**Crystals that contain gold, density of states near the Fermi level and Fermi velocity**

Below are density of states near the Fermi level and Fermi velocity of 10 crystals that contain gold, calculated with PBE using CP2K. The structures were relaxed with PBEsol beforehand. Mean atomic mass comes straight from the formula, not from the calculations.

```
crystal            DOS within 0.2 eV of the Fermi level (states/eV per atom)  mean atomic mass (u)  mean Fermi velocity (×10⁵ m/s)
InAgAu2 (Pmm2)                                                           0.3                154.16                           11.53
Ag2AuSn (Heusler)                                                        0.3                132.85                           11.26
NiCuAuSn (F-43m)                                                         0.5                109.48                            7.06
InNiAuSn (P3m1)                                                          0.5                122.30                            7.70
InAuPdSn (P3m1)                                                          0.5                134.23                            7.95
AgAuPd2 (Pmm2)                                                           0.5                129.42                            5.22
AuPd (WC type)                                                           0.6                151.69                            5.47
Mn2AlAu (Pmmm)                                                           0.7                 83.46                            3.22
AuPt (P4/mmm)                                                            0.8                196.03                            5.07
TiAu (CsCl type)                                                         1.3                122.42                            2.78
```

Where the density of states near the Fermi level is higher, the Fermi velocity is mostly lower. Compare AuPd and AgAuPd2: the density of states near the Fermi level of AuPd is higher (0.6 states/eV per atom against 0.5 states/eV per atom), while its Fermi velocity is higher (5.47 ×10⁵ m/s against 5.22 ×10⁵ m/s). Averaged over the 3 crystals that contain silver, the density of states near the Fermi level is 0.4 states/eV per atom, against 0.7 states/eV per atom for the rest.